The ionisation energy and band gap listed here for 7 films with (010) faces are calculated values (r2SCAN+rVV10, VASP). Relaxation of the structures had been done earlier, with PBEsol.

| crystal | crystal structure | film | ionisation energy (eV) | band gap (eV) |
|---|---|---|---|---|
| LiHC2O2(010) | P-1 | 9.4 Å | 6.63 | 3.399 |
| Li2AlGaO4(010) | C2/m | 5.7 Å | 6.46 | 3.627 |
| GaAgSeS(010) | Cc | 8.2 Å | 5.93 | 1.835 |
| CoAs2(010) | P2_1/c | 11.6 Å | 5.17 | 0.211 |
| Al3InBi3As(010) | Cm | 4.4 Å | 4.97 | 1.457 |
| SiGeO4(010) | Cmmm | 12.3 Å | 8.16 | 2.888 |
| AlGaInP3(010) | Imm2 | 4.0 Å | 5.74 | 2.028 |

No crystal in the table exceeds Li2AlGaO4(010) in band gap (3.627 eV), and none falls below CoAs2(010) (0.211 eV). In this table, a higher ionisation energy usually comes with a larger band gap. An exception: SiGeO4(010) has a higher ionisation energy than Li2AlGaO4(010) (8.16 eV against 6.46 eV), yet its band gap is smaller (2.888 eV against 3.627 eV). Crystals that contain oxygen (3 in the table) average 3.305 eV in band gap, while the others average 1.383 eV.